Band gaps of crystals of three elements

The values of band gaps in this table are calculated, not measured. They come from r2SCANh runs in VASP for 14 crystals of three elements. Before these calculations, each structure had been relaxed with PBEsol. The mean atomic mass needs no calculation. The formula fixes it.

<table>
<tr><th>crystal</th><th>structure</th><th>band gap (eV)</th><th>mean atomic mass (u)</th></tr>
<tr><td>Cd2HgSe3</td><td>P3m1</td><td>0.8</td><td>110</td></tr>
<tr><td>Au2BiS3</td><td>P2_1/c</td><td>1.3</td><td>117</td></tr>
<tr><td>CaZn2As2</td><td>P-3m1</td><td>1.5</td><td>64</td></tr>
<tr><td>Ga3AlAs4</td><td>Pm</td><td>1.6</td><td>67</td></tr>
<tr><td>Ga2InN3</td><td>R3</td><td>1.9</td><td>49</td></tr>
<tr><td>LiSb3O8</td><td>P2_1/c</td><td>2.6</td><td>42</td></tr>
<tr><td>PbTiO3</td><td>cubic perovskite</td><td>2.6</td><td>61</td></tr>
<tr><td>YAl2N3</td><td>P3m1</td><td>3.3</td><td>31</td></tr>
<tr><td>HfPbO3</td><td>cubic perovskite</td><td>3.6</td><td>87</td></tr>
<tr><td>YCuO2</td><td>P6_3/mmc</td><td>3.8</td><td>46</td></tr>
<tr><td>CaTeO3</td><td>P2_1/m</td><td>3.9</td><td>43</td></tr>
<tr><td>BaZrO3</td><td>cubic perovskite</td><td>4.5</td><td>55</td></tr>
<tr><td>ZrGeO4</td><td>Pc</td><td>5.1</td><td>38</td></tr>
<tr><td>K2SnF6</td><td>P-3m1</td><td>7.3</td><td>35</td></tr>
</table>

K2SnF6 has the largest band gap in the table, at 7.3 eV. Cd2HgSe3 has the smallest, at 0.8 eV. A larger band gap usually goes with a lower mean atomic mass here. This is a tendency, not a strict rule. Compare HfPbO3 with Ga2InN3. The band gap of HfPbO3 is larger, at 3.6 eV versus 1.9 eV. Its mean atomic mass, at 87 u versus 49 u, is higher all the same.